Properties of crystals that contain ruthenium: net spin moments per atom

The following entries cover 7 crystals that contain ruthenium. Their net spin moments per atom are calculated values, obtained with r2SCAN+rVV10 in the unnamed code. All structures used here had first been relaxed with PBEsol. The mean atomic mass is not a calculated result but follows directly from the formula.

```
crystal              mean atomic mass (u)  net moment per atom (μB)
Sr3ZrHfRuO9 (P3m1)                   51.8                     0.133
Sr3ZrTiRuO9 (P3m1)                   43.1                     0.133
La2Fe3Ru3Si4 (P2/m)                  71.7                     0.441
CoRu (P3m1)                          80.0                     0.794
Ru2SnPb3O9 (P4/mmm)                  72.4                     0.273
CoNiRu (P2_1/m)                      72.9                     0.902
Lu2Fe3Ru3Si4 (P2/m)                  77.8                     0.469
```

Crystals with a larger net spin moment per atom tend to have a higher mean atomic mass as well, although the relation is not strict. The tendency does not hold for La2Fe3Ru3Si4 and Ru2SnPb3O9. With a net spin moment per atom of 0.441 μB, La2Fe3Ru3Si4 exceeds Ru2SnPb3O9 (0.273 μB), while its mean atomic mass of 71.7 u is lower than the 72.4 u of Ru2SnPb3O9. Crystals that contain oxygen, 3 in number, show a mean net spin moment per atom of 0.180 μB, compared with 0.651 μB for the rest.

Calculations of this kind do not show whether all of these crystals can be made, and some exist only on paper.